We calculated the density and mean nearest-neighbour distance of 17 crystals of space group Pm that contain arsenic with GFN1-xTB, using tblite. The results are collected in the table. Mind that the mean atomic mass is not calculated here. It is fixed by the chemical formula.

| crystal | mean atomic mass (u) | density (g/cm³) | mean nearest-neighbour distance (Å) |
|---|---|---|---|
| AlB5As6 | 44.21 | 5.103 | 2.0702 |
| AlGa3In4AsN7 | 54.28 | 5.714 | 2.0907 |
| GaIn3AsN3 | 66.39 | 6.141 | 2.1715 |
| Al2Ga2AsP2N | 43.04 | 3.617 | 2.2161 |
| Al2Ga2As2PN | 48.53 | 4.059 | 2.2187 |
| AlGa3As3N | 59.37 | 4.888 | 2.2453 |
| Al8As3P5 | 37.22 | 2.885 | 2.3858 |
| Al4Ga2As3P3 | 47.09 | 3.563 | 2.3984 |
| Al7GaAs8 | 53.62 | 4.052 | 2.4187 |
| Al5GaAs6 | 54.51 | 4.105 | 2.4200 |
| Ga8As3P5 | 58.59 | 4.229 | 2.4486 |
| Ga3AlAs4 | 66.98 | 4.752 | 2.4616 |
| AlGa7SbAs5P2 | 67.09 | 4.657 | 2.4638 |
| In6As4PN | 86.13 | 5.660 | 2.4792 |
| Ga8As7P | 69.58 | 4.843 | 2.4837 |
| In8As3P5 | 81.14 | 4.974 | 2.5888 |
| In6SbAsP4 | 84.12 | 5.013 | 2.5978 |

There is a tendency for the mean nearest-neighbour distance to be larger when the mean atomic mass is higher. One exception is AlGa3In4AsN7. Its mean atomic mass is higher than that of Al8As3P5 (54.28 u against 37.22 u), and still its mean nearest-neighbour distance, at 2.0907 Å, is smaller than that of Al8As3P5, at 2.3858 Å. The largest mean nearest-neighbour distance in the table belongs to In6SbAsP4, at 2.5978 Å. The smallest belongs to AlB5As6, at 2.0702 Å. The series Al8As3P5 2.3858 Å, Ga8As3P5 2.4486 Å, In8As3P5 2.5888 Å replaces one element by the next heavier member of its group each time. The mean nearest-neighbour distance grows with every replacement.